# Calculated band gaps for a set of crystals of three elements

For 13 crystals of three elements, the band gaps listed in the table are results of calculations carried out with VASP at the HSE06 level. Before these calculations, all structures were relaxed using PBE. The mean atomic mass requires no calculation, since it is fixed by the formula of each crystal.

\begin{tabular}{lrrr}
\hline
crystal & structure & band gap (eV) & mean atomic mass (u) \\
\hline
WMoSe6 & P4/mmm & 0.00 & 94.20 \\
SrMgH4 & P4/mmm & 0.00 & 19.33 \\
Ca2Mn2N & P4/mmm & 0.00 & 40.81 \\
In4AsP3 & Cm & 0.90 & 78.39 \\
B4Sb3P & Amm2 & 1.06 & 54.94 \\
Al3Ga2Sb5 & I-4m2 & 1.19 & 82.92 \\
NaBiS2 & I4\_1/amd & 1.26 & 74.02 \\
Ag3SbSe3 & R3c & 1.31 & 97.47 \\
TlPbI3 & cubic perovskite & 2.00 & 158.46 \\
Al2AsP & Cm & 2.09 & 39.96 \\
Ta2Pb2O7 & Fd-3m & 2.55 & 80.75 \\
K2SnBr6 & P4/mnc & 2.59 & 75.15 \\
VCrO4 & Imma & 2.98 & 27.82 \\
\hline
\end{tabular}

Within this table, the band gap and the mean atomic mass show no clear relation to each other.